For 19 crystals of space group P4/mmm, we calculated the density and mean nearest-neighbour distance with PBE, using VASP. The results are collected in the table below. Unlike the calculated values, the mean atomic mass comes from the formula rather than from the calculations.

```
crystal,density (g/cm³),mean atomic mass (u),mean nearest-neighbour distance (Å)
KAg,3.5,73,3.576
CsCdIBr2,4.6,106,3.097
NaLi2TlTe3,4.5,89,2.989
ZnPt6Si,17.5,158,2.751
PdRh,11.9,105,2.744
Li2TiNb,4.1,39,2.723
Cs2ZrI2F4,4.4,76,2.700
TiAl6Mo,4.1,38,2.697
MnAl2Ni,5.5,42,2.526
CuRu2,9.5,89,2.495
Ni2SiGe,7.1,55,2.478
EuBi2BrO4,8.1,89,2.443
NaInO,4.9,51,2.308
Ba2CaSn3O9,6.3,54,2.232
LiZr2AlO6,3.9,31,2.178
Na2TaNbO6,5.5,42,2.149
NaTiNb2O6,4.7,35,2.138
NbCr3N4,6.6,38,2.072
B2PN,3.4,17,2.000
```

KAg has the largest mean nearest-neighbour distance in the table, at 3.576 Å, and B2PN has the smallest mean nearest-neighbour distance, at 2.000 Å. Crystals with a larger mean nearest-neighbour distance mostly show a higher mean atomic mass too, although not every pair need follow this. The trend does not hold for Li2TiNb and EuBi2BrO4. Although the mean nearest-neighbour distance of Li2TiNb is larger (2.723 Å versus 2.443 Å), its mean atomic mass (39 u) is lower than that of EuBi2BrO4 (89 u). Another case runs against the tendency as well. Although the mean nearest-neighbour distance of TiAl6Mo (2.697 Å) is larger than that of Ba2CaSn3O9 (2.232 Å), the mean atomic mass of TiAl6Mo is lower than that of Ba2CaSn3O9, with 38 u against 54 u. ZnPt6Si and Cs2ZrI2F4 have almost the same mean nearest-neighbour distance (2.751 Å and 2.700 Å) but a clearly different mean atomic mass: 158 u against 76 u.